Table of volume per atom, elastic constant C44 and elastic constant C33 for crystals that contain carbon

The table lists the volume per atom, elastic constant C44 and elastic constant C33 of 14 crystals that contain carbon, calculated with LDA in SIESTA 5.4.2.

```
crystal,structure,volume per atom (Å³),C44 (GPa),C33 (GPa)
CO2,I-42d,7.4,181.5,322
Zr2CN,P4/mmm,12.1,170.5,577
SiC,P6_3mc,10.3,163.6,565
SiC,R-3m,10.8,120.8,514
GePbC2,P-4m2,14.7,117.0,221
SiSnC2,R3m,13.0,105.2,406
SnPbC2,P-4m2,17.1,98.0,171
MoSiC2,P-4m2,11.6,61.6,364
Ge2Sn3C,I-4m2,23.7,45.1,106
Ge2Pb3C,I-4m2,26.7,26.7,71
SnC,R-3m,16.3,23.9,273
GePbC2,P-6m2,17.4,13.8,31
MgSnSeC,R3m,21.5,4.0,95
CaCN2,R-3m,13.8,0.6,229
```

A higher elastic constant C44 tends to go with a smaller volume per atom. Ge2Sn3C and CaCN2 run against the tendency. Ge2Sn3C has the higher elastic constant C44, 45.1 GPa against 0.6 GPa, yet the larger volume per atom, 23.7 Å³ against 13.8 Å³. The same reversal holds for GePbC2 (P-4m2) relative to MoSiC2: a higher elastic constant C44 (117.0 GPa against 61.6 GPa) together with a larger volume per atom (14.7 Å³ against 11.6 Å³). Of these crystals, CO2 has the highest elastic constant C44, at 181.5 GPa, and CaCN2 the lowest elastic constant C44, at 0.6 GPa.